### Table of effective electron mass and band gap for crystals that contain hydrogen

Below are 15 crystals that contain hydrogen. For each, the effective electron mass and band gap are given. The values come from PBEsol calculations in VASP.

```
crystal           structure  electron mass (mₑ)  band gap (eV)
Sr2FeH6               Fm-3m                 1.1            1.2
CsKB6H6               F-43m                 0.9            4.5
Lu2H2C                I-4m2                 1.6            0.5
K6ZnCdH10             I-42m                 0.6            3.4
LaYH2O4                  Pm                 0.5            3.9
TaNbH2O6                 R3                 0.6            2.2
AlGaH6                 Imma                 0.4            1.0
Zn2FeH6               Fm-3m                 0.7            2.0
BaLiH3     cubic perovskite                 0.4            2.2
CdPtH6                  R-3                 0.4            0.8
Hg2SiH2O5              Imm2                 0.3            0.9
RbCdHCO3              P-6m2                 0.3            0.9
KAuH2S2                  Pm                 0.2            1.2
RbAlH8N4               P4/n                 0.4            3.2
RbCdH2I3O                Cc                 0.3            2.6
```

Sorting by band gap gives no clear order in the effective electron mass. The largest effective electron mass belongs to Lu2H2C, at 1.6 mₑ. The smallest effective electron mass belongs to KAuH2S2, at 0.2 mₑ.